This memo covers 13 films with (110) faces. For each one the table gives density of states near the Fermi level and net spin moment per atom, as calculated with LDA in CP2K. The crystal structures had been relaxed beforehand with PBEsol.

```
crystal,crystal structure,film,DOS within 0.2 eV of the Fermi level (states/eV per atom),net moment per atom (μB)
Zn2NiO3(110),–,"9 Å, Ni at the surface",0.40,0.33
MnNi2Ge(110),Heusler,6.1 Å,0.55,1.09
MnAl2Cu(110),P4/mmm,7.9 Å,0.58,0.68
TiVN2(110),P4/mmm,6.2 Å,0.66,0.12
MnGa(110),P4/mmm,11.3 Å,0.66,1.41
MnAlCdCu(110),P4mm,4.0 Å,0.79,0.87
FeCo(110),CsCl type,4.0 Å,0.80,2.27
Mn2CdSi(110),P4/mmm,3.9 Å,0.81,1.65
FeNi3B2(110),Fmm2,3.6 Å,0.86,0.52
MnAl(110),P4/mmm,7.7 Å,0.90,1.34
MnZn(110),CsCl type,6.2 Å,0.90,1.72
GaFe3(110),Fm-3m,4.0 Å,1.02,1.91
MnFe(110),CsCl type,3.9 Å,1.72,2.81
```

Sorting by net spin moment per atom mostly sorts by density of states near the Fermi level as well: crystals with a larger net spin moment per atom generally show a higher density of states near the Fermi level. Compare MnGa(110) with FeNi3B2(110): MnGa(110) has the larger net spin moment per atom, 1.41 μB against 0.52 μB, and still its density of states near the Fermi level is lower, 0.66 states/eV per atom against 0.86 states/eV per atom. Taking the 4 crystals that contain iron as one group, their mean net spin moment per atom is 1.88 μB, while the rest of the table averages 1.02 μB.